The table below lists the Fermi velocity, longitudinal speed of sound and transverse speed of sound of 11 crystals with the rock-salt structure. All values were calculated with WC in SIESTA 5.4.2.

```json
[
  {"crystal": "LaS", "mean Fermi velocity (×10⁵ m/s)": 7.204, "longitudinal speed of sound (km/s)": 5.1, "transverse speed of sound (km/s)": 2.791},
  {"crystal": "CdSe", "mean Fermi velocity (×10⁵ m/s)": 4.229, "longitudinal speed of sound (km/s)": 4.1, "transverse speed of sound (km/s)": 2.119},
  {"crystal": "CdTe", "mean Fermi velocity (×10⁵ m/s)": 5.681, "longitudinal speed of sound (km/s)": 3.7, "transverse speed of sound (km/s)": 1.844},
  {"crystal": "HgTe", "mean Fermi velocity (×10⁵ m/s)": 7.920, "longitudinal speed of sound (km/s)": 3.2, "transverse speed of sound (km/s)": 1.525},
  {"crystal": "ScS", "mean Fermi velocity (×10⁵ m/s)": 7.575, "longitudinal speed of sound (km/s)": 7.2, "transverse speed of sound (km/s)": 4.043},
  {"crystal": "TiN", "mean Fermi velocity (×10⁵ m/s)": 7.303, "longitudinal speed of sound (km/s)": 10.2, "transverse speed of sound (km/s)": 6.034},
  {"crystal": "NiO", "mean Fermi velocity (×10⁵ m/s)": 3.388, "longitudinal speed of sound (km/s)": 6.2, "transverse speed of sound (km/s)": 2.867},
  {"crystal": "ZrAs", "mean Fermi velocity (×10⁵ m/s)": 7.430, "longitudinal speed of sound (km/s)": 5.7, "transverse speed of sound (km/s)": 3.127},
  {"crystal": "NbN", "mean Fermi velocity (×10⁵ m/s)": 8.842, "longitudinal speed of sound (km/s)": 7.8, "transverse speed of sound (km/s)": 3.974},
  {"crystal": "HfN", "mean Fermi velocity (×10⁵ m/s)": 11.141, "longitudinal speed of sound (km/s)": 6.0, "transverse speed of sound (km/s)": 3.430},
  {"crystal": "VN", "mean Fermi velocity (×10⁵ m/s)": 4.436, "longitudinal speed of sound (km/s)": 9.5, "transverse speed of sound (km/s)": 5.212}
]
```

The Fermi velocity ranges from 3.388 ×10⁵ m/s for NiO to 11.141 ×10⁵ m/s for HfN. There is no discernible relation between the Fermi velocity and the transverse speed of sound in these data. The Fermi velocity hardly separates LaS (7.204 ×10⁵ m/s) from TiN (7.303 ×10⁵ m/s). The transverse speed of sound does, with 2.791 km/s against 6.034 km/s.